Calculated shear modulus, transverse speed of sound and net spin moment per atom for crystals of space group P4/mmm

Below are 12 crystals of space group P4/mmm. For each one, the table shows the shear modulus, transverse speed of sound and net spin moment per atom that come out of our PBEsol calculations in the unnamed code.

```
crystal    shear modulus (GPa)  transverse speed of sound (km/s)  net moment per atom (μB)
MnCo                     183.4                             4.430                     0.372
TiAl5AgMo                 77.1                             3.841                     0.078
Mn4FeCo3                 110.0                             3.586                     1.864
NbAlCo2                  100.2                             3.556                     0.373
FeNi                     103.4                             3.446                     1.575
MnAl2Ir                  111.7                             3.391                     0.390
Fe5Ni4Pt                 107.5                             3.225                     1.606
Mn4Co3Pt                 104.5                             3.191                     2.107
Co2NiSn                   84.2                             2.919                     0.530
In2CoNi                   54.5                             2.362                     0.180
VAg3                      42.3                             2.081                     0.000
VAu3                      44.1                             1.633                     0.000
```

MnCo has the highest shear modulus in the table, 183.4 GPa, and VAg3 has the lowest, 42.3 GPa. Shear modulus and transverse speed of sound tend to move together here: a higher shear modulus usually comes with a higher transverse speed of sound. Not every pair follows it. Fe5Ni4Pt has a shear modulus of 107.5 GPa and TiAl5AgMo one of 77.1 GPa, but the transverse speed of sound of Fe5Ni4Pt is 3.225 km/s, which is lower than the 3.841 km/s of TiAl5AgMo. Among these crystals, 4 contain manganese. Their shear modulus averages 127.4 GPa, compared with 76.7 GPa for the others.